This page gathers c-axis lattice thermal conductivity at 300 K and bulk modulus for 6 crystals that contain zinc. None of these numbers are measured. They come from PBEsol calculations run in Quantum ESPRESSO.

```
crystal,c-axis lattice thermal conductivity at 300 K (W/(m K)),bulk modulus (GPa)
NaZnP (P4/nmm),2.3,49.80
CaZn2P2 (P-3m1),4.9,76.18
ZnF2 (rutile),9.1,113.00
Zn2TeS (P-4m2),10.6,62.46
MgZn2O3 (P3m1),25.8,137.38
ZnGeN2 (I-42d),67.4,182.57
```

- Among these crystals, ZnGeN2 has the highest bulk modulus (182.57 GPa) and NaZnP the lowest (49.80 GPa).
- On the whole, a higher c-axis lattice thermal conductivity at 300 K goes with a higher bulk modulus in this table. Expect some exceptions.
- Not every pair follows this. For Zn2TeS the c-axis lattice thermal conductivity at 300 K is 10.6 W/(m K) and the bulk modulus is 62.46 GPa. For CaZn2P2 they are 4.9 W/(m K) and 76.18 GPa. So the higher c-axis lattice thermal conductivity at 300 K here comes with the lower bulk modulus.